# Table of ionisation energy, mean nearest-neighbour distance and minimum direct gap for films that contain indium

For 7 films that contain indium, the table gives the ionisation energy, mean nearest-neighbour distance and minimum direct gap as calculated with AM05 in SIESTA.

<table>
<tr><th>crystal</th><th>crystal structure</th><th>film</th><th>ionisation energy (eV)</th><th>mean nearest-neighbour distance (Å)</th><th>minimum direct gap (eV)</th></tr>
<tr><td>YInP2(110)</td><td>–</td><td>8 Å, Y at the surface</td><td>4.26</td><td>2.617</td><td>0.65</td></tr>
<tr><td>GaIn2Sb3(11-20)</td><td>P3m1</td><td>9.0 Å</td><td>4.44</td><td>2.751</td><td>0.90</td></tr>
<tr><td>KInTe2(101)</td><td>I4/mcm</td><td>11.3 Å</td><td>4.61</td><td>2.967</td><td>1.35</td></tr>
<tr><td>GaIn4As4P(100)</td><td>I-4m2</td><td>8.4 Å</td><td>4.80</td><td>2.566</td><td>1.01</td></tr>
<tr><td>InN(110)</td><td>zinc blende</td><td>5.4 Å</td><td>5.09</td><td>2.112</td><td>0.91</td></tr>
<tr><td>In2O3(10-11)</td><td>R-3c</td><td>9.2 Å</td><td>6.30</td><td>2.089</td><td>0.84</td></tr>
<tr><td>Ga3InO6(100)</td><td>–</td><td>12 Å, In at the surface</td><td>6.85</td><td>1.898</td><td>2.06</td></tr>
</table>

With 2.967 Å, KInTe2(101) has the largest mean nearest-neighbour distance of all, while the mean nearest-neighbour distance of Ga3InO6(100), 1.898 Å, is the smallest in the table. As a tendency, the mean nearest-neighbour distance is smaller in those crystals whose ionisation energy is higher. The tendency does not hold for KInTe2(101) and YInP2(110). Although KInTe2(101) has a higher ionisation energy (4.61 eV, compared with 4.26 eV), its mean nearest-neighbour distance is larger: 2.967 Å against 2.617 Å.